Progress table: gap between filled and empty levels and maximum atomic spin moment of point defects in crystals that contain nitrogen

I have now computed gap between filled and empty levels and maximum atomic spin moment for 15 point defects in crystals that contain nitrogen with HSE06, running VASP, and the results are collected in the following table. All structures were relaxed beforehand with r2SCAN, and I kept them fixed for the calculations reported here.

```json
[
  {"crystal": "GaInN2", "crystal structure": "I-42d", "defect": "Cd-doped, cell of 32 atoms", "gap between filled and empty levels (eV)": 0.000, "max. spin moment of an atom (μB)": 0.2},
  {"crystal": "CuPN2", "crystal structure": "I-42d", "defect": "Al-doped, cell of 32 atoms", "gap between filled and empty levels (eV)": 0.000, "max. spin moment of an atom (μB)": 0.2},
  {"crystal": "Al2GaN3", "crystal structure": "P-3m1", "defect": "N interstitial, cell of 25 atoms", "gap between filled and empty levels (eV)": 0.000, "max. spin moment of an atom (μB)": 0.2},
  {"crystal": "ScInN2", "crystal structure": "C2/m", "defect": "Sc vacancy (site 1 of 2), cell of 23 atoms", "gap between filled and empty levels (eV)": 0.000, "max. spin moment of an atom (μB)": 0.4},
  {"crystal": "AgCNO", "crystal structure": "R3m", "defect": "N vacancy, cell of 31 atoms", "gap between filled and empty levels (eV)": 0.000, "max. spin moment of an atom (μB)": 0.2},
  {"crystal": "Si3N4", "crystal structure": "P6_3/m", "defect": "Li-doped, cell of 42 atoms", "gap between filled and empty levels (eV)": 0.000, "max. spin moment of an atom (μB)": 0.5},
  {"crystal": "Al6P5N", "crystal structure": "P31m", "defect": "Al vacancy (site 1 of 3), cell of 35 atoms", "gap between filled and empty levels (eV)": 0.308, "max. spin moment of an atom (μB)": 0.3},
  {"crystal": "ScIn3N4", "crystal structure": "Pm", "defect": "6.25% C", "gap between filled and empty levels (eV)": 0.650, "max. spin moment of an atom (μB)": 0.3},
  {"crystal": "Ge3N4", "crystal structure": "P6_3/m", "defect": "4.17% Ni", "gap between filled and empty levels (eV)": 0.743, "max. spin moment of an atom (μB)": 1.9},
  {"crystal": "BN", "crystal structure": "wurtzite", "defect": "Cu-doped, cell of 48 atoms", "gap between filled and empty levels (eV)": 0.951, "max. spin moment of an atom (μB)": 0.8},
  {"crystal": "Al3Ga2In3N8", "crystal structure": "Pm", "defect": "6.25% C", "gap between filled and empty levels (eV)": 1.039, "max. spin moment of an atom (μB)": 0.3},
  {"crystal": "Ta3N5", "crystal structure": "Cmcm", "defect": "Re-doped, cell of 48 atoms", "gap between filled and empty levels (eV)": 1.071, "max. spin moment of an atom (μB)": 1.5},
  {"crystal": "AlIn3N4", "crystal structure": "P-43m", "defect": "Fe-doped, cell of 32 atoms", "gap between filled and empty levels (eV)": 1.251, "max. spin moment of an atom (μB)": 4.0},
  {"crystal": "Mg2InSbN4", "crystal structure": "Pmn2_1", "defect": "Cu-doped, cell of 32 atoms", "gap between filled and empty levels (eV)": 1.938, "max. spin moment of an atom (μB)": 0.7},
  {"crystal": "MnCN2", "crystal structure": "R-3m", "defect": "P-doped, cell of 32 atoms", "gap between filled and empty levels (eV)": 2.658, "max. spin moment of an atom (μB)": 4.5}
]
```

As far as I can see, the maximum atomic spin moment tends to follow the gap between filled and empty levels: where the gap between filled and empty levels is larger, the maximum atomic spin moment is usually larger too. The trend fails for the Al vacancy in Al6P5N and Li-doped Si3N4. The Al vacancy in Al6P5N leads in gap between filled and empty levels, 0.308 eV to 0.000 eV, and yet its maximum atomic spin moment of 0.3 μB is smaller than the 0.5 μB of Li-doped Si3N4. The same kind of exception appears for Cu-doped Mg2InSbN4 and Ge3N4 with 4.17% Ni. With 1.938 eV, the gap between filled and empty levels of Cu-doped Mg2InSbN4 is larger than the 0.743 eV of Ge3N4 with 4.17% Ni, yet the maximum atomic spin moment of Cu-doped Mg2InSbN4, 0.7 μB, is smaller than that of Ge3N4 with 4.17% Ni, 1.9 μB.